The c-axis Drude plasma energy and mean nearest-neighbour distance in the following table were computed in the unnamed code with PBEsol, for 9 crystals that contain vanadium.

```
crystal	structure	c-axis Drude plasma energy (eV)	mean nearest-neighbour distance (Å)
TiNbVN3	I4mm	5.573	2.060
ZrVC2	P4/mmm	5.415	2.188
VWC2	R3m	4.998	1.959
VSe	NiAs type	4.962	2.553
TaVC2	P-3m1	4.954	2.158
VMoSiC	P3m1	3.489	2.223
NbVB	P3m1	3.469	2.146
VAu	P4/nmm	3.281	2.639
VWGe4	P4/mmm	2.210	2.643
```

The smallest mean nearest-neighbour distance belongs to VWC2, at 1.959 Å. The largest belongs to VWGe4, at 2.643 Å. The mean nearest-neighbour distance and the c-axis Drude plasma energy mostly move in opposite directions here: when the mean nearest-neighbour distance is larger, the c-axis Drude plasma energy tends to be lower. This does not hold for VSe and NbVB. Although VSe has a larger mean nearest-neighbour distance, 2.553 Å against 2.146 Å, its c-axis Drude plasma energy of 4.962 eV is higher than the 3.469 eV of NbVB.